Degree of spin polarisation near the Fermi level, net spin moment per atom and Fermi velocity of crystals of space group P4/mmm

This table gives 10 crystals of space group P4/mmm and their degree of spin polarisation near the Fermi level, net spin moment per atom and Fermi velocity. All values come from r2SCAN+rVV10 calculations run in VASP. The geometries come from an earlier relaxation with PBEsol.

| crystal | degree of spin polarisation (%) | net moment per atom (μB) | mean Fermi velocity (×10⁵ m/s) |
|---|---|---|---|
| TiCrN2 | 22.7 | 0.63 | 6.3 |
| Zn2CrAu | 25.4 | 0.93 | 6.1 |
| Zn2CoAu | 34.0 | 0.28 | 5.7 |
| MnZn2Au | 27.6 | 0.79 | 5.5 |
| Mn2CoPd | 41.7 | 2.30 | 4.9 |
| Co2NiPt | 60.2 | 1.27 | 4.0 |
| TiRuCN | 19.3 | 0.11 | 3.5 |
| TiNi2W | 12.8 | 0.16 | 3.4 |
| AlCo2Cu | 51.8 | 0.54 | 3.0 |
| MnCo3 | 64.7 | 2.23 | 2.9 |

The table shows a tendency. The higher the degree of spin polarisation near the Fermi level, the larger the net spin moment per atom, in most cases. AlCo2Cu goes against this tendency when set beside Zn2CrAu. Its degree of spin polarisation near the Fermi level is higher (51.8 % against 25.4 %). Its net spin moment per atom is smaller (0.54 μB against 0.93 μB). Zn2CoAu is another exception. Its degree of spin polarisation near the Fermi level of 34.0 % is higher than that of TiCrN2 (22.7 %), yet its net spin moment per atom of 0.28 μB is smaller than the 0.63 μB of TiCrN2. The table holds 3 crystals that contain manganese. The mean net spin moment per atom is 1.77 μB for these and 0.56 μB for the rest.